## Crystals that contain iron: density and volume per atom

Below are density and volume per atom of 8 crystals that contain iron. We calculated them with LAMMPS at the EAM level. Mean atomic masses were not calculated. They were taken from the formulas.

```
crystal      structure  mean atomic mass (u)  density (g/cm³)  volume per atom (Å³)
FeCuPt2           Pmmm                   127            16.48                  12.8
Ta7Fe6            R-3m                   123            14.16                  14.4
FeW               Cmmm                   120            14.39                  13.8
FeCo2Ni3Pd2         Pm                    70             9.55                  12.2
FeCo5             P2/m                    58             8.66                  11.2
Fe2Co3Ni          Pmm2                    58             8.56                  11.2
Fe4CoNi2          R-3m                    57             8.23                  11.5
Fe14CoNi          Cmmm                    56             8.00                  11.7
```

The mean volume per atom is 11.6 Å³ for the 5 crystals that contain cobalt. It is 13.7 Å³ for all other entries. The mean atomic mass tends to follow the volume per atom. Higher values of one mostly come with higher values of the other. An example against the trend: Fe14CoNi has a volume per atom of 11.7 Å³, FeCo5 one of 11.2 Å³. The mean atomic mass of Fe14CoNi is 56 u, which is lower than 58 u for FeCo5.